Fermi velocity and density of states near the Fermi level for a set of crystals with the bcc structure

The Fermi velocity and density of states near the Fermi level in this table were calculated for 9 crystals with the bcc structure with PBE+SOC. The calculations were run in Elk 10.4.9. The crystal structures had been relaxed with PBEsol before these calculations.

```json
[
  {"crystal": "W", "mean Fermi velocity (×10⁵ m/s)": 7.954, "DOS within 0.2 eV of the Fermi level (states/eV per atom)": 0.4},
  {"crystal": "Ti", "mean Fermi velocity (×10⁵ m/s)": 3.115, "DOS within 0.2 eV of the Fermi level (states/eV per atom)": 2.2},
  {"crystal": "Ta", "mean Fermi velocity (×10⁵ m/s)": 5.955, "DOS within 0.2 eV of the Fermi level (states/eV per atom)": 1.4},
  {"crystal": "Sb", "mean Fermi velocity (×10⁵ m/s)": 14.331, "DOS within 0.2 eV of the Fermi level (states/eV per atom)": 0.6},
  {"crystal": "Mo", "mean Fermi velocity (×10⁵ m/s)": 8.032, "DOS within 0.2 eV of the Fermi level (states/eV per atom)": 0.6},
  {"crystal": "V", "mean Fermi velocity (×10⁵ m/s)": 4.053, "DOS within 0.2 eV of the Fermi level (states/eV per atom)": 1.7},
  {"crystal": "Nb", "mean Fermi velocity (×10⁵ m/s)": 5.717, "DOS within 0.2 eV of the Fermi level (states/eV per atom)": 1.5},
  {"crystal": "Rb", "mean Fermi velocity (×10⁵ m/s)": 7.336, "DOS within 0.2 eV of the Fermi level (states/eV per atom)": 0.9},
  {"crystal": "Ag", "mean Fermi velocity (×10⁵ m/s)": 13.777, "DOS within 0.2 eV of the Fermi level (states/eV per atom)": 0.3}
]
```

Taken as a whole, the table shows a tendency for the Fermi velocity to be lower in crystals whose density of states near the Fermi level is higher. Sb goes against this trend. Its density of states near the Fermi level is higher than that of W, 0.6 states/eV per atom against 0.4 states/eV per atom. Yet its Fermi velocity is higher, 14.331 ×10⁵ m/s against 7.954 ×10⁵ m/s.